### Density and volume per atom across crystals that contain oxygen

For 11 crystals that contain oxygen I calculated the density and volume per atom with LDA, using the unnamed plane-wave code, and collected the results below.

```
crystal,structure,density (g/cm³),volume per atom (Å³)
HfO2,P2_1/c,10.5,11.13
SnO2,Pnma,7.9,10.59
In2CdO4,spinel,7.2,13.42
CdO,wurtzite,6.9,15.49
La2O3,P-3m1,6.9,15.75
ZnO,P4_2/mnm,5.7,11.85
BaO,P6_3/mmc,5.4,23.39
SiO2,P3_121,2.7,12.24
LiNO3,R-3c,2.6,8.71
SiO2,Ama2,2.2,14.94
CO2,rutile,2.0,12.29
```

Of all the crystals here, LiNO3 has the smallest volume per atom, 8.71 Å³, and BaO the largest, 23.39 Å³. Within this table, knowing the volume per atom doesn't help much in guessing the density. The density follows from two numbers, the mean atomic mass and the volume per atom. Divide the first (in u) by the second (in Å³) and multiply by 1.6605 to get g/cm³.